**Calculated volume per atom, density and formation energy of crystals of space group P6_3/mmc that contain nickel**

Listed below are 11 crystals of space group P6_3/mmc that contain nickel with their volume per atom, density and formation energy. These are calculated values, obtained with r2SCAN in the unnamed code. The mean atomic mass follows from the formula alone and was not calculated.

```
crystal	mean atomic mass (u)	volume per atom (Å³)	density (g/cm³)	formation energy (eV/atom)
CsNiCl3	59.59	26.88	3.7	-1.620
RbNiCl3	50.10	24.91	3.3	-1.583
In3Ni	100.79	23.53	7.1	0.067
SrNiS3	48.50	20.31	4.0	-1.034
ZrInNi2	80.86	15.90	8.4	-0.428
MnNiSn	77.45	15.28	8.4	-0.177
NiSi	43.39	15.07	4.8	0.033
LaNiSnH2	63.67	14.83	7.1	-0.635
HfNi3	88.64	12.58	11.7	-0.501
Ni3As	62.75	11.21	9.3	-0.093
NiCu3	62.33	11.15	9.3	0.040
```

At 11.7 g/cm³, the density of HfNi3 is the highest in the table. That of RbNiCl3, at 3.3 g/cm³, is the lowest. There is a general tendency for the density to be lower where the volume per atom is larger. An exception can be seen in ZrInNi2, whose volume per atom (15.90 Å³) is larger than that of NiSi (15.07 Å³), while its density (8.4 g/cm³) is higher than that of NiSi (4.8 g/cm³). The higher density of ZrInNi2 compared with NiSi comes from the mass of its atoms. They weigh 80.86 u on average, against 43.39 u, which outweighs the larger volume per atom of ZrInNi2. Another exception is MnNiSn, whose volume per atom of 15.28 Å³ is larger than that of LaNiSnH2 (14.83 Å³), while its density (8.4 g/cm³) is nonetheless higher than the value for LaNiSnH2 (7.1 g/cm³). One might expect MnNiSn to be less dense than LaNiSnH2, since its atoms occupy more room. Its atoms are, however, heavier on average (77.45 u against 63.67 u), and this accounts for its higher density. For MnNiSn and NiSi, the volume per atom hardly differs (15.28 Å³ against 15.07 Å³), while the density differs clearly (8.4 g/cm³ against 4.8 g/cm³).